Listed below are 16 crystals that contain cadmium with their density and band gap, as obtained from PBEsol+D3 calculations in SIESTA. Unlike the other quantities, the mean atomic mass requires no calculation beyond the formula.

```
crystal       structure  density (g/cm³)  mean atomic mass (u)  band gap (eV)
CaCdC2O6            R-3             3.89                 27.25           3.62
Mg3CdO4            Amm2             3.81                 31.17           1.69
MgZnCdS3           P3m1             3.77                 49.71           1.87
ZnCdSn2O6            R3             7.07                 51.12           0.75
CdSnO3              R-3             7.10                 55.82           0.85
CdP2             Pna2_1             4.36                 58.12           1.41
ZnCd5O6           P-3m1             8.16                 60.29           0.00
CdZnS2              R3m             4.65                 60.48           1.53
MgCd3Se2S2         P3m1             4.83                 72.95           1.07
CdSe        zinc blende             5.77                 95.69           0.70
CdSe           wurtzite             5.76                 95.69           0.78
Cd2HgSe2S         I-4m2             6.41                102.57           0.25
Cd4Te3S            Pmm2             5.82                108.06           0.62
CdTe           wurtzite             5.97                120.00           0.91
ZnCd4HgTe6           Pm             6.30                123.43           0.60
Cd2HgTe3             Pm             6.67                134.70           0.32
```

The band gap is largest for CaCdC2O6 (3.62 eV) and smallest for ZnCd5O6 (0.00 eV). Crystals with a higher density tend to have a smaller band gap. Against the trend, CdSnO3, although its density (7.10 g/cm³) is higher than that of Cd4Te3S (5.82 g/cm³), has a band gap of 0.85 eV, which is larger than the 0.62 eV of Cd4Te3S. Among the 3 crystals that contain mercury, the band gap averages 0.39 eV. The other crystals average 1.22 eV. Band gaps calculated with PBEsol+D3 are usually smaller than measured ones.